We calculate the effective hole mass and effective electron mass of 10 crystals that contain selenium with PBE, using GPAW, and collect the values in the table below. Before these calculations, the crystal structures are relaxed with rev-vdW-DF2. The mean atomic mass in the table is not a result of the calculations but follows from the formula.

| crystal | structure | hole mass (mₑ) | electron mass (mₑ) | mean atomic mass (u) |
|---|---|---|---|---|
| SnSe | Pnma | 0.247 | 0.150 | 98.84 |
| Sn8TeSe5S2 | Pm | 0.323 | 0.185 | 96.02 |
| Ge3SnSe4 | Cm | 0.409 | 0.206 | 81.56 |
| Ge3SnSe4 | Pm | 0.357 | 0.217 | 81.56 |
| Sn2Pb2Se3S | Pm | 0.190 | 0.236 | 115.10 |
| Ge4Se3S | Pm | 0.597 | 0.241 | 69.94 |
| Sn3Se5S | P3m1 | 0.602 | 0.298 | 87.01 |
| PtSnP2Se6 | C2 | 2.102 | 0.558 | 84.96 |
| MoSe2 | P6_3/mmc | 0.983 | 0.569 | 84.63 |
| MnGeP2Se6 | C2 | 0.689 | 1.317 | 66.33 |

In most cases, a crystal with a larger effective hole mass also has a larger effective electron mass. Compared with Sn2Pb2Se3S, Sn8TeSe5S2 has a larger effective hole mass, 0.323 mₑ against 0.190 mₑ, but an effective electron mass that is smaller, 0.185 mₑ against 0.236 mₑ. The effective electron mass is largest for MnGeP2Se6, at 1.317 mₑ, and smallest for SnSe, at 0.150 mₑ. Whether every crystal in this list can be made remains open, since calculations like these do not address it. Some are known only on paper.